Table of crystals with the half-Heusler structure with their lattice thermal conductivity at 300 K and density

Below you'll find lattice thermal conductivity at 300 K and density for 8 crystals with the half-Heusler structure. These are calculated values (PBEsol, run in VASP 6.6.1).

| crystal | lattice thermal conductivity at 300 K (W/(m K)) | density (g/cm³) |
|---|---|---|
| NaAlSi | 8 | 2.13 |
| ScNiSb | 15 | 6.81 |
| YNiSb | 10 | 7.26 |
| TiPdSn | 17 | 7.87 |
| ZrNiSn | 17 | 7.98 |
| TiPtSi | 31 | 9.04 |
| HfNiSi | 32 | 9.41 |
| HfPdSi | 41 | 9.63 |

Going up in lattice thermal conductivity at 300 K, the density mostly goes up as well: a higher lattice thermal conductivity at 300 K tends to come with a higher density. It doesn't hold for ScNiSb and YNiSb. With 15 W/(m K) against 10 W/(m K), ScNiSb has the higher lattice thermal conductivity at 300 K of the two, yet its density (6.81 g/cm³) is lower than that of YNiSb (7.26 g/cm³). At the top end for density is HfPdSi with 9.63 g/cm³. At the bottom is NaAlSi with 2.13 g/cm³.